### A look at the bulk modulus and volume per atom of crystals that contain platinum

For this comparison I took 8 crystals that contain platinum and calculated their bulk modulus and volume per atom with BEEF-vdW, using VASP 6.6.1. No calculation lies behind the mean atomic mass. The formula fixes it.

```
crystal      structure  bulk modulus (GPa)  mean atomic mass (u)  volume per atom (Å³)
TaPt            P4/mmm                 238                   188                 16.56
PtSe         rock salt                 116                   137                 18.98
Pt4Se3S          Pm-3m                 119                   131                 18.40
Pt2SeS          P4/mmm                 123                   125                 17.78
Pt4SeS3          Pm-3m                 128                   119                 17.12
PtS          rock salt                 135                   114                 16.41
Ti4PdPt3Ge4      P-43m                 137                    98                 18.02
Ti4Pd3PtGe4      P-43m                 128                    83                 17.92
```

If I sort the table by bulk modulus, TaPt comes out on top at 238 GPa and PtSe at the bottom at 116 GPa. I see a general tendency for the bulk modulus to be lower when the volume per atom is larger. It is a tendency, not a law.

The rule does not hold for Ti4PdPt3Ge4 compared with Pt4SeS3. Its volume per atom is larger (18.02 Å³ versus 17.12 Å³), but its bulk modulus is higher (137 GPa versus 128 GPa). Splitting the table in two, I get a mean bulk modulus of 122 GPa for the 4 crystals that contain selenium and of 160 GPa for the rest.